SIESTA calculations with WC gave the outward shift of the neighbours, gap between filled and empty levels and maximum shift of a host atom of the 7 point defects in crystals that contain sulfur set out in the table.

```
crystal     crystal structure                                                   defect  mean outward shift of neighbours (Å)  gap between filled and empty levels (eV)  max. shift of a host atom (Å)
GeS                       R3m                              S vacancy, cell of 31 atoms                                 −0.14                                     0.348                          0.406
Sn3TeSeS                 P3m1      Sn vacancy (next to 3 S and 3 Se), cell of 23 atoms                                  0.12                                     0.000                          0.234
BiSb3Te3S3                  –  S-on-Te antisite (site 1 of 3), sheet, cell of 20 atoms                                 −0.04                                     0.721                          0.063
CdHgS2                   P3m1                S vacancy (site 5 of 6), cell of 35 atoms                                 −0.45                                     0.637                          1.092
MgCd2S3                  P3m1               S vacancy (next to 4 Cd), cell of 23 atoms                                 −0.40                                     1.461                          0.729
Cd6Te3Se2S               P3m1        Se-on-Te antisite (site 3 of 3), cell of 36 atoms                                 −0.14                                     0.114                          0.140
Zn2SeS                     Cm               Zn vacancy (site 1 of 6), cell of 35 atoms                                 −0.20                                     0.000                          0.233
```

Where the maximum shift of a host atom is larger, the outward shift of the neighbours is mostly smaller, though not in every case. Compare the Sn vacancy in Sn3TeSeS and the Se-on-Te antisite in Cd6Te3Se2S. Although the Sn vacancy in Sn3TeSeS has the larger maximum shift of a host atom (0.234 Å, with 0.140 Å for the Se-on-Te antisite in Cd6Te3Se2S), its outward shift of the neighbours is larger, at 0.12 Å against −0.14 Å.